We ran HSE06 calculations in VASP for 7 crystals of space group P-6m2, and the table shows the resulting elastic constant C13, lattice parameter a and formation energy.

```
crystal    C13 (GPa)  a (Å)  formation energy (eV/atom)
CsZnSb             6  4.590                       −0.47
CsZnP              8  4.129                       −0.45
CsZnAs            10  4.272                       −0.52
Al2CuAgO4         75  2.873                       −2.15
Y2CuAgO4          79  3.513                       −2.51
Sc2CuAgO4         87  3.227                       −2.51
Ga2CuAgO4         87  2.994                       −1.39
```

Looking at formation energy and elastic constant C13 side by side, most crystals with a higher formation energy show a lower elastic constant C13. An example that goes the other way: the formation energy of Ga2CuAgO4 (−1.39 eV/atom) is higher than that of Y2CuAgO4 (−2.51 eV/atom), and still Ga2CuAgO4 has a higher elastic constant C13, 87 GPa compared with 79 GPa.